VASP was used to compute the band gap and lattice parameter a of 8 crystals of space group P3m1 that contain iodine with r2SCAN+rVV10. The table collects the results.

```
crystal   band gap (eV)  a (Å)
Ag2PbBiI          0.425   4.65
Ag2PbAsI          0.740   4.43
PTeI              0.911   3.93
SbTeI             1.012   4.27
AsTeI             1.161   4.05
BiTeI             1.479   4.36
HfPI              1.967   3.84
Mg2IBr3           3.703   3.92
```

At the top for lattice parameter a stands Ag2PbBiI, with 4.65 Å. At the bottom stands HfPI, with 3.84 Å. As a rule, the band gap goes down as the lattice parameter a goes up. It is a tendency, not a law. Not every crystal fits. BiTeI has a larger lattice parameter a than PTeI, 4.36 Å against 3.93 Å. Yet its band gap is larger, 1.479 eV against 0.911 eV. Compare PTeI and Mg2IBr3. Their lattice parameter a barely differs: 3.93 Å against 3.92 Å. Their band gap does: 0.911 eV against 3.703 eV. The series PTeI 3.93 Å, AsTeI 4.05 Å, SbTeI 4.27 Å, BiTeI 4.36 Å swaps one element for the next one down its group. The lattice parameter a increases at each step.